For 8 crystals of space group Cmcm, the volume per atom, maximum zone-centre phonon frequency without LO shift and density were calculated with PBE+D3(BJ) using the unnamed code, and the results are collected in the table below.

\begin{tabular}{lrrr}
\hline
crystal & volume per atom (Å³) & max. phonon at Γ, no LO shift (cm⁻¹) & density (g/cm³) \\
\hline
PbGeO3 & 12.4 & 623.6 & 8.775 \\
ZrI5 & 36.7 & 199.8 & 5.477 \\
Ta2NiS5 & 18.9 & 398.5 & 6.370 \\
SiPbO3 & 11.2 & 709.5 & 8.397 \\
AuO2 & 14.1 & 602.4 & 8.971 \\
SnPbO3 & 14.2 & 601.9 & 8.740 \\
K2AuF5 & 22.8 & 563.4 & 3.368 \\
ZrP5 & 16.2 & 503.0 & 4.202 \\
\hline
\end{tabular}

In terms of density, the extremes are AuO2 (8.971 g/cm³) and K2AuF5 (3.368 g/cm³). As a rule, though not in every case, the density is lower where the volume per atom is larger. For AuO2 and SiPbO3 the pattern is reversed: AuO2 has the larger volume per atom (14.1 Å³ vs 11.2 Å³) but the higher density (8.971 g/cm³ vs 8.397 g/cm³). Since the atoms of AuO2 are heavier on average (76 u against 57 u for SiPbO3), AuO2 ends up denser than SiPbO3, even with the larger volume per atom. For the 4 entries that contain oxygen, the mean density comes to 8.721 g/cm³. For all other entries it is 4.854 g/cm³.